Calculated data: minimum direct gaps of 12 crystals that contain gallium. Method: G0W0@PBE. Program: VASP. Relaxation of the structures was done earlier, with LDA. Mean atomic mass comes from the formula alone, not from the calculations.

| crystal | mean atomic mass (u) | minimum direct gap (eV) |
|---|---|---|
| GaIn3SbP3 (R3m) | 78.6 | 0.56 |
| GaIn2AsP2 (P3m1) | 72.7 | 1.25 |
| GaAs (zinc blende) | 72.3 | 1.58 |
| Ga2AsP (Pm) | 61.3 | 1.85 |
| Ga4AsP3 (Pmm2) | 55.8 | 1.93 |
| Ga2S3 (Imm2) | 47.1 | 3.00 |
| ScGaIn2O6 (R3) | 44.0 | 4.23 |
| ScGaCu2O4 (P-3m1) | 38.2 | 3.08 |
| Al2GaInN4 (I-4) | 36.8 | 3.48 |
| Al4GaInN6 (P3m1) | 31.4 | 2.76 |
| Sc2AlGaO6 (P-6m2) | 28.3 | 5.53 |
| Al3GaO6 (R3) | 24.7 | 7.86 |

Al3GaO6 has the largest minimum direct gap in the table, 7.86 eV. GaIn3SbP3 has the smallest minimum direct gap, 0.56 eV. Mean atomic mass and minimum direct gap tend to move in opposite directions. Where the mean atomic mass is higher, the minimum direct gap is mostly smaller. ScGaIn2O6 goes against this: its mean atomic mass is higher than that of Al4GaInN6 (44.0 u against 31.4 u), yet its minimum direct gap is larger (4.23 eV against 2.76 eV). Mean minimum direct gap: 5.18 eV for the 4 crystals that contain oxygen, 2.05 eV for the rest.